Band gap, effective electron mass and formation energy across crystals of space group R3 that contain oxygen

Here are 15 crystals of space group R3 that contain oxygen. Their band gap, effective electron mass and formation energy were calculated with PBEsol in VASP.

```
crystal      band gap (eV)  electron mass (mₑ)  formation energy (eV/atom)
YAlO3                4.036                0.58                     -3.2248
ScGaO3               3.913                0.47                     -2.6961
Y2ScInO6             3.807                0.47                     -3.1446
YScGa2O6             3.478                0.39                     -2.7316
Hf2ZnCdO6            3.333                0.41                     -2.6423
NaLi3Nb4O12          3.274                1.33                     -2.6477
LuAl4In3O12          2.659                0.31                     -2.6080
LiHfTiBiO6           2.626                0.85                     -2.6547
YAlIn2O6             2.312                0.30                     -2.4668
TiZn2PbO6            1.551                0.37                     -1.7764
In2GeSnO6            1.340                0.55                     -1.5255
Na2BiSbO6            0.730                0.69                     -1.4125
TiMnCr2O6            0.719                1.70                     -2.2217
AlCoBi2O6            0.707                0.90                     -1.6586
MgCdGePbO6           0.574                0.19                     -1.5852
```

Na2BiSbO6 tops the table in formation energy with -1.4125 eV/atom, while YAlO3 sits at the bottom with -3.2248 eV/atom. The formation energy and the band gap tend to move in opposite directions: higher formation energy, smaller band gap.

Hf2ZnCdO6 and LiHfTiBiO6 go against this: Hf2ZnCdO6 has the higher formation energy (-2.6423 eV/atom vs -2.6547 eV/atom), yet its band gap is larger (3.333 eV vs 2.626 eV). A further case is In2GeSnO6, whose formation energy of -1.5255 eV/atom is higher than the -2.2217 eV/atom of TiMnCr2O6, even though its band gap of 1.340 eV is larger than the 0.719 eV of TiMnCr2O6. For the 4 entries that contain yttrium, the formation energy averages -2.8920 eV/atom. The remaining ones average -2.1299 eV/atom.